For 10 crystals of space group P4/nmm, density, lattice parameter a and density of states near the Fermi level were calculated with LDA, using Quantum ESPRESSO 7.5. The table gives the results. The mean atomic mass is not a calculated result. It follows from the formula.

| crystal | density (g/cm³) | mean atomic mass (u) | a (Å) | DOS within 0.2 eV of the Fermi level (states/eV per atom) |
|---|---|---|---|---|
| NaZnSb | 5.155 | 70.04 | 4.33 | 0.105 |
| NaFeAs | 5.185 | 51.25 | 3.83 | 0.523 |
| CaZnBeGe2 | 5.315 | 51.95 | 4.04 | 0.178 |
| SnO | 6.820 | 67.35 | 3.77 | 0.071 |
| LaFeAsO | 7.268 | 71.42 | 3.94 | 0.463 |
| HfGeS | 9.509 | 94.39 | 3.56 | 0.151 |
| TaNi | 14.524 | 119.82 | 3.10 | 0.545 |
| TaPd | 15.149 | 143.69 | 3.26 | 0.555 |
| TaRh | 15.285 | 141.93 | 3.23 | 0.800 |
| TaPt | 19.406 | 188.01 | 3.31 | 0.483 |

The density of states near the Fermi level ranges from 0.071 states/eV per atom for SnO to 0.800 states/eV per atom for TaRh. Sorting by lattice parameter a brings out an inverse trend. A larger lattice parameter a generally means a lower density of states near the Fermi level. CaZnBeGe2 and SnO go against this. CaZnBeGe2 has the larger lattice parameter a (4.04 Å against 3.77 Å), yet its density of states near the Fermi level is higher: 0.178 states/eV per atom against 0.071 states/eV per atom.